### Crystals of three elements: calculated volume per atom, density and formation energy

For 12 crystals of three elements, the following table gives the volume per atom, density and formation energy. These values come from calculations with rVV10, carried out in VASP. The mean atomic mass given in the table is not a result of the calculations but follows directly from the chemical formula.

| crystal | structure | volume per atom (Å³) | mean atomic mass (u) | density (g/cm³) | formation energy (eV/atom) |
|---|---|---|---|---|---|
| GaB2N3 | R32 | 11.1 | 22.23 | 3.3 | -0.505 |
| VCoSi | Pnma | 12.2 | 45.99 | 6.3 | -0.521 |
| NbWTe4 | P-6m2 | 27.5 | 131.19 | 7.9 | -0.155 |
| Al4Ni3Pt | P4/mmm | 12.9 | 59.89 | 7.7 | -0.706 |
| Ga2Sn2Te5 | P-3m1 | 31.0 | 112.76 | 6.0 | -0.202 |
| ScB2N3 | P-6m2 | 10.3 | 18.10 | 2.9 | -0.365 |
| VMoI6 | P-31m | 35.2 | 113.54 | 5.4 | -0.692 |
| GeSnSe2 | Pmc2_1 | 27.0 | 87.32 | 5.4 | -0.358 |
| ScB2N3 | R32 | 11.6 | 18.10 | 2.6 | -0.926 |
| Hf2Si4C5 | R-3m | 12.0 | 48.12 | 6.7 | -0.166 |
| PdSe2O5 | C2/c | 14.7 | 43.04 | 4.9 | -0.754 |
| H2C7S6 | P-1 | 15.0 | 18.56 | 2.1 | 0.194 |

The density ranges from 2.1 g/cm³ for H2C7S6 up to 7.9 g/cm³ for NbWTe4, so these two crystals mark the lowest and the highest density in the table. If we order the crystals by density, we see that those with a higher density mostly also have a higher mean atomic mass, though not in every case. Compare Hf2Si4C5 with VMoI6: Hf2Si4C5 has the higher density, 6.7 g/cm³ against 5.4 g/cm³, while its mean atomic mass of 48.12 u is lower than the 113.54 u of VMoI6. Comparing VMoI6 with Hf2Si4C5, we find that VMoI6 is less dense even though its atoms are heavier on average. Its atoms simply take up more room, at 35.2 Å³ against 12.0 Å³, and since density is the mean atomic mass over the volume per atom, this difference in volume outweighs the difference in mass. If we separate out the 3 crystals that contain boron, their mean density is 2.9 g/cm³, while the others average 5.8 g/cm³.